# Table of Fermi velocity and net spin moment per atom for crystals that contain copper

For this exercise we computed the Fermi velocity and net spin moment per atom of 9 crystals that contain copper with PBE, using SIESTA, and collected the results in the following table. Before these calculations, all structures were relaxed with a different method, PBEsol. The mean atomic mass is included for comparison. It follows from the formula rather than from any calculation.

```
crystal             mean Fermi velocity (×10⁵ m/s)  mean atomic mass (u)  net moment per atom (μB)
FeCu3 (Cu3Au type)                           1.439                  61.6                      0.68
FeCuTeSe (R3m)                               3.562                  81.5                      0.72
TaCo2Cu (P3m1)                               2.918                  90.6                      0.77
MgCuO2 (R-3m)                                1.316                  30.0                      0.25
CuRh (WC type)                               2.842                  83.2                      0.15
CoNi2Cu (P2/m)                               2.441                  60.0                      0.70
CoCu (Cmmm)                                  3.301                  61.2                      0.81
MnCu3 (Cmmm)                                 4.526                  61.4                      0.91
CoNiCu2 (I-4m2)                              2.199                  61.2                      0.54
```

Of all the crystals here, MnCu3 has the largest net spin moment per atom (0.91 μB), while CuRh has the smallest (0.15 μB). On the whole, the Fermi velocity rises along with the net spin moment per atom: where the net spin moment per atom is larger, the Fermi velocity is usually higher too. Contrary to this tendency, FeCu3 has a larger net spin moment per atom than CuRh (0.68 μB against 0.15 μB), while its Fermi velocity is lower (1.439 ×10⁵ m/s against 2.842 ×10⁵ m/s).